# Crystals of space group P4/nmm: density of states near the Fermi level, degree of spin polarisation near the Fermi level, formation energy and maximum atomic spin moment

The density of states near the Fermi level, degree of spin polarisation near the Fermi level, formation energy and maximum atomic spin moment of 9 crystals of space group P4/nmm are given in the table. All of them were obtained from calculations with PBEsol in VASP.

```
crystal   DOS within 0.2 eV of the Fermi level (states/eV per atom)  degree of spin polarisation (%)  formation energy (eV/atom)  max. spin moment of an atom (μB)
SmBiTe                                                          3.3                             83.0                      -1.036                               5.4
SmCoAsF                                                         2.4                             85.9                      -1.926                               5.4
CoNi                                                            1.3                             74.9                       0.004                               1.6
CoNiPt                                                          1.2                             63.5                      -0.038                               1.7
YMnAl                                                           0.9                             39.4                      -0.164                               2.4
LaCrSi                                                          0.8                             34.5                      -0.346                               2.2
LaCoPS                                                          0.7                             13.5                      -1.194                               0.4
LaCrBiO                                                         0.5                             30.2                      -1.418                               2.7
ThCo2As2                                                        0.4                              5.5                      -0.866                               0.7
```

The maximum atomic spin moment and the degree of spin polarisation near the Fermi level mostly move together in this table, with a larger maximum atomic spin moment usually meaning a higher degree of spin polarisation near the Fermi level. The tendency does not hold for LaCrBiO and CoNi. Although LaCrBiO has a larger maximum atomic spin moment (2.7 μB against 1.6 μB), its degree of spin polarisation near the Fermi level (30.2 %) is lower than that of CoNi (74.9 %).